## Calculated density, band gap and volume per atom of crystals that contain oxygen

All values in the table are calculated. They cover the density, band gap and volume per atom of 6 crystals that contain oxygen and come from HSE12s runs in the unnamed code.

\begin{tabular}{lrrrr}
\hline
crystal & structure & density (g/cm³) & band gap (eV) & volume per atom (Å³) \\
\hline
AlGaCu2O4 & R-3m & 5.8 & 3.26 & 10.33 \\
Ga4CN2O & I-42m & 6.0 & 2.92 & 11.63 \\
AlGaAg2O4 & R-3m & 6.9 & 2.69 & 11.38 \\
AlGaAu2O4 & R-3m & 10.1 & 1.59 & 11.43 \\
SrCd2O3 & Cmmm & 6.2 & 1.05 & 16.10 \\
CoPdO2 & R-3m & 8.2 & 0.00 & 10.05 \\
\hline
\end{tabular}

The band gap generally runs against the density: where one is higher, the other is usually smaller. The tendency does not hold for AlGaAg2O4 against SrCd2O3: the density is higher for AlGaAg2O4 (6.9 g/cm³ against 6.2 g/cm³), whereas its band gap is larger (2.69 eV against 1.05 eV).